### Crystals that contain nickel: calculated density of states near the Fermi level and Fermi velocity

We compute the density of states near the Fermi level and Fermi velocity of 15 crystals that contain nickel with SCAN, using VASP, and collect the results in the table below. We relax all crystal structures with PBE before these calculations. We obtain the mean atomic mass from the chemical formula, not from the calculations.

| crystal | DOS within 0.2 eV of the Fermi level (states/eV per atom) | mean atomic mass (u) | mean Fermi velocity (×10⁵ m/s) |
|---|---|---|---|
| Co2NiRu (P4/mmm) | 0.8 | 69 | 3.265 |
| NiSi (NiAs type) | 0.4 | 43 | 7.502 |
| NiSi (Pmmn) | 0.3 | 43 | 6.062 |
| Ni2PdPt (P4/mmm) | 1.0 | 105 | 3.597 |
| Fe2NiRu (P4/mmm) | 1.1 | 68 | 2.289 |
| NiIrSi (half-Heusler) | 0.8 | 93 | 3.540 |
| CoNiCuPt (P4mm) | 0.9 | 94 | 3.408 |
| Ni3Pd (P-6m2) | 1.5 | 71 | 2.412 |
| MnNi3 (Cu3Au type) | 0.5 | 58 | 4.842 |
| Ni3Pd (Fm-3m) | 1.0 | 71 | 3.728 |
| NiAs (NiAs type) | 0.5 | 67 | 5.831 |
| Al2CoNi (Pmm2) | 0.5 | 43 | 3.699 |
| NiPtSi (half-Heusler) | 0.6 | 94 | 6.705 |
| NiSe (NiAs type) | 0.6 | 69 | 4.116 |
| ZrInNiAu (P4mm) | 0.4 | 115 | 6.550 |

NiSi (NiAs type) has the highest Fermi velocity in the table (7.502 ×10⁵ m/s), and Fe2NiRu has the lowest Fermi velocity (2.289 ×10⁵ m/s). The Fermi velocity and the density of states near the Fermi level run in opposite directions: where the Fermi velocity is higher, the density of states near the Fermi level is usually lower. Compared with Co2NiRu, Ni2PdPt has a higher Fermi velocity (3.597 ×10⁵ m/s against 3.265 ×10⁵ m/s), yet a higher density of states near the Fermi level (1.0 states/eV per atom against 0.8 states/eV per atom), contrary to the trend. Another exception involves NiIrSi and Ni3Pd (Fm-3m). Here Ni3Pd (Fm-3m) shows the higher Fermi velocity, 3.728 ×10⁵ m/s against 3.540 ×10⁵ m/s, and nevertheless a higher density of states near the Fermi level, 1.0 states/eV per atom against 0.8 states/eV per atom for NiIrSi. Ni3Pd (Fm-3m) and Al2CoNi have nearly the same Fermi velocity (3.728 ×10⁵ m/s and 3.699 ×10⁵ m/s) but clearly different density of states near the Fermi level (1.0 states/eV per atom and 0.5 states/eV per atom). The 4 crystals that contain silicon have a mean Fermi velocity of 5.952 ×10⁵ m/s, and the remaining ones a mean Fermi velocity of 3.976 ×10⁵ m/s.